# Table of mean nearest-neighbour distance and elastic constant C33: crystals that contain barium

The table below lists the mean nearest-neighbour distance and elastic constant C33 of 8 crystals that contain barium, which I calculated with PET-MAD-S 1.6+D3(BJ) in UPET.

| crystal | structure | mean nearest-neighbour distance (Å) | C33 (GPa) |
|---|---|---|---|
| BaLiTeF | P4/nmm | 2.7137 | 51.95 |
| BaZnSbF | P4/nmm | 2.6865 | 55.34 |
| BaZnPF | P4/nmm | 2.5429 | 84.04 |
| BaCdCl2F2 | R-3m | 2.4729 | 53.36 |
| BaHgCl2F2 | R-3m | 2.3954 | 42.95 |
| Rb2BaZnF6 | P4/mmm | 2.3361 | 94.66 |
| BaZnCl2F2 | R-3m | 2.2960 | 27.18 |
| Ba2Hf2N3F3 | P-4m2 | 2.2729 | 229.08 |

The elastic constant C33 ranges from 27.18 GPa for BaZnCl2F2 to 229.08 GPa for Ba2Hf2N3F3. In this set, knowing the mean nearest-neighbour distance of a crystal tells me little about its elastic constant C33. Going down the group in the series BaZnCl2F2 27.18 GPa, BaCdCl2F2 53.36 GPa, BaHgCl2F2 42.95 GPa, the elastic constant C33 neither rises nor falls all the way.